## Change in volume per atom and distance to the site's neighbours for tellurium-doped crystals

For each of 15 tellurium-doped crystals, the file records the change in volume per atom and distance to the site's neighbours as calculated with PET-MAD-S 1.6+D3(BJ) using UPET.

```json
[
  {"crystal": "LiCu3I4", "crystal structure": "P-43m", "defect": "Te-doped, cell of 32 atoms", "change in volume (%)": -0.18, "mean distance to neighbours (Å)": 2.5173},
  {"crystal": "AlGaSbAs", "crystal structure": "P3m1", "defect": "Te-doped, −2% biaxial strain in the (0001) plane, cell of 36 atoms", "change in volume (%)": 0.07, "mean distance to neighbours (Å)": 2.6643},
  {"crystal": "Al3Ga3Sb5As", "crystal structure": "Cm", "defect": "Te-doped, cell of 24 atoms", "change in volume (%)": 0.32, "mean distance to neighbours (Å)": 2.7251},
  {"crystal": "InAlSb2", "crystal structure": "P-4m2", "defect": "Te-doped, cell of 32 atoms", "change in volume (%)": 0.34, "mean distance to neighbours (Å)": 2.8399},
  {"crystal": "GaSb", "crystal structure": "zinc blende", "defect": "Te-doped, cell of 32 atoms", "change in volume (%)": 0.63, "mean distance to neighbours (Å)": 2.7495},
  {"crystal": "AgBiP2Se6", "crystal structure": "R-3", "defect": "Te-doped, cell of 40 atoms", "change in volume (%)": 0.98, "mean distance to neighbours (Å)": 2.4383},
  {"crystal": "WMoP2Cl2", "crystal structure": "P3m1", "defect": "Te-doped, cell of 24 atoms", "change in volume (%)": 1.33, "mean distance to neighbours (Å)": 2.7099},
  {"crystal": "GaInSe2", "crystal structure": "R3m", "defect": "Te-doped, cell of 28 atoms", "change in volume (%)": 1.75, "mean distance to neighbours (Å)": 2.7776},
  {"crystal": "Al5As3P2", "crystal structure": "R3m", "defect": "Te-doped, cell of 30 atoms", "change in volume (%)": 1.90, "mean distance to neighbours (Å)": 2.6590},
  {"crystal": "SrZn2As2", "crystal structure": "P-3m1", "defect": "Te-doped, cell of 30 atoms", "change in volume (%)": 2.17, "mean distance to neighbours (Å)": 2.8019},
  {"crystal": "HfSeS", "crystal structure": "P2_1/m", "defect": "Te-doped, cell of 24 atoms", "change in volume (%)": 2.22, "mean distance to neighbours (Å)": 2.8613},
  {"crystal": "Ag3PS4", "crystal structure": "Pmn2_1", "defect": "Te-doped, cell of 32 atoms", "change in volume (%)": 2.33, "mean distance to neighbours (Å)": 2.4324},
  {"crystal": "SnO2", "crystal structure": "P4_2/mnm", "defect": "Te-doped, cell of 24 atoms", "change in volume (%)": 2.41, "mean distance to neighbours (Å)": 2.1529},
  {"crystal": "MoS2", "crystal structure": "P6_3/mmc", "defect": "Te-doped, cell of 24 atoms", "change in volume (%)": 3.13, "mean distance to neighbours (Å)": 2.6895},
  {"crystal": "WMoSe2S2", "crystal structure": "P3m1", "defect": "Te-doped, cell of 24 atoms", "change in volume (%)": 3.58, "mean distance to neighbours (Å)": 2.7022}
]
```

Of the crystals listed, Te-doped LiCu3I4 has the smallest change in volume per atom (-0.18 %) and Te-doped WMoSe2S2 the largest (3.58 %). Within this table, change in volume per atom and distance to the site's neighbours show no clear relationship. The mean change in volume per atom is 2.81 % for the 4 crystals that contain sulfur and 1.07 % for those that do not.